## Table of point defects in crystals that contain scandium with maximum gap near the Fermi level and maximum shift of a host atom

The table lists 14 point defects in crystals that contain scandium. For each crystal it gives the maximum gap near the Fermi level and maximum shift of a host atom. All values were calculated with r2SCAN in VASP.

| crystal | crystal structure | defect | max. gap near the Fermi level (eV) | max. shift of a host atom (Å) |
|---|---|---|---|---|
| ScAl2InO6 | R3 | Al vacancy (site 1 of 2), cell of 39 atoms | 3.39 | 0.36 |
| YSc4GaN6 | P2/m | N vacancy (site 4 of 4), cell of 23 atoms | 0.52 | 0.18 |
| YSc5N6 | P2/m | N vacancy (site 3 of 4), cell of 23 atoms | 0.64 | 0.11 |
| LuScTa2O8 | C2 | Lu interstitial, cell of 25 atoms | 2.92 | 0.37 |
| ScPtSb | half-Heusler | Sc-on-Sb antisite, cell of 24 atoms | 0.67 | 0.06 |
| ScZrAgS4 | Imma | Ag vacancy, cell of 27 atoms | 1.00 | 0.09 |
| ScGa2InO6 | R3 | Ga vacancy (site 2 of 2), cell of 39 atoms | 2.81 | 0.31 |
| YScAlInN4 | P2/m | Y-on-Sc antisite, cell of 32 atoms | 1.87 | 0.08 |
| YScN2 | Pmmn | O interstitial, cell of 33 atoms | 0.53 | 0.50 |
| YScAl2N4 | P2/m | Sc-on-Al antisite (site 2 of 2), cell of 32 atoms | 0.93 | 0.08 |
| ScAl3O6 | Cm | O vacancy (next to 1 Al and 2 Sc), cell of 29 atoms | 2.06 | 0.17 |
| Y3ScIn2N6 | Pmmm | N interstitial, cell of 25 atoms | 0.54 | 0.64 |
| ScInN2 | Pmm2 | In-on-Sc antisite (site 3 of 3), cell of 24 atoms | 1.83 | 0.05 |
| Sc5GaN6 | Amm2 | N vacancy (site 5 of 6), cell of 23 atoms | 1.06 | 0.30 |

No clear link between the maximum shift of a host atom and the maximum gap near the Fermi level appears in this table. The largest maximum shift of a host atom belongs to the N interstitial in Y3ScIn2N6, with 0.64 Å. The smallest belongs to the In-on-Sc antisite in ScInN2, with 0.05 Å.